In the table I have put together the width of the top valence band and band gap of 6 crystals that contain carbon. I calculated every value myself in the unnamed code at the PBEsol level.

\begin{tabular}{lrr}
\hline
crystal & top valence band width (eV) & band gap (eV) \\
\hline
Be2C (Fm-3m) & 6.0 & 1.1 \\
SiC (zinc blende) & 4.8 & 1.2 \\
CaC2 (C2/c) & 0.7 & 1.7 \\
SiC (Pm-3n) & 2.2 & 1.8 \\
SiC (Pnma) & 2.1 & 2.5 \\
B4C (Cm) & 1.0 & 2.8 \\
\hline
\end{tabular}

At the top of the range for band gap is B4C with 2.8 eV, and at the bottom is Be2C with 1.1 eV. There is a rough trend in the table. The crystals with a larger width of the top valence band usually have a smaller band gap. I noticed at least one case that does not fit. With 2.1 eV, the width of the top valence band of SiC (Pnma) is larger than the 0.7 eV of CaC2, but the band gap of SiC (Pnma) is larger, at 2.5 eV against 1.7 eV.

Compared with measured band gaps, those from PBEsol are usually too small.